# Calculated formation energy, band gap and volume per atom for crystals of space group P1

Let's look at 21 crystals of space group P1. We use the unnamed code with HSE06 to calculate their formation energy, band gap and volume per atom, and the table sums them up.

```
crystal	formation energy (eV/atom)	band gap (eV)	volume per atom (Å³)
Ta3VO10	-2.7412	3.62	11.612
TaV3O10	-2.4228	3.32	10.814
Ti3GeN4O2	-1.5959	3.58	15.751
ScAlCu2SeS3	-1.1251	2.72	20.713
ZnGa2CdCu2S6	-0.7561	1.65	20.146
Al8AgAu4Pt3	-0.6574	0.00	16.570
ZnBeTeSe	-0.6486	2.58	22.775
Ge3Se4O2	-0.6201	2.23	23.478
Zn2HgS3	-0.5531	1.64	19.814
In4Cu4TeSe3S4	-0.5445	0.55	23.823
Zn2HgSe3	-0.5240	0.97	22.719
GaInAg2TeSe3	-0.5178	1.13	28.080
In4Cu4Te3SeS4	-0.4942	0.23	25.098
GaAg2BSeS3	-0.4539	2.55	19.628
Ga2CuAgTe3Se	-0.4467	1.21	27.763
Ge3Se5O	-0.4041	1.95	25.704
Al8Ag3Au4Pt	-0.3671	0.00	16.888
ZnCu2GeTe3Se	-0.3459	0.78	26.114
Li2SeC2SN2	-0.3394	5.36	22.206
Al5Ga2InSb4As4	-0.1960	0.63	27.295
Al5GaIn2Sb4As4	-0.1908	0.67	27.996
```

Volume per atom and formation energy tend to move together here: a larger volume per atom usually comes with a higher formation energy. Ge3Se4O2 breaks this: its volume per atom is 23.478 Å³ against 16.888 Å³ for Al8Ag3Au4Pt, so it has the larger volume per atom, yet its formation energy of -0.6201 eV/atom is lower than the -0.3671 eV/atom of Al8Ag3Au4Pt.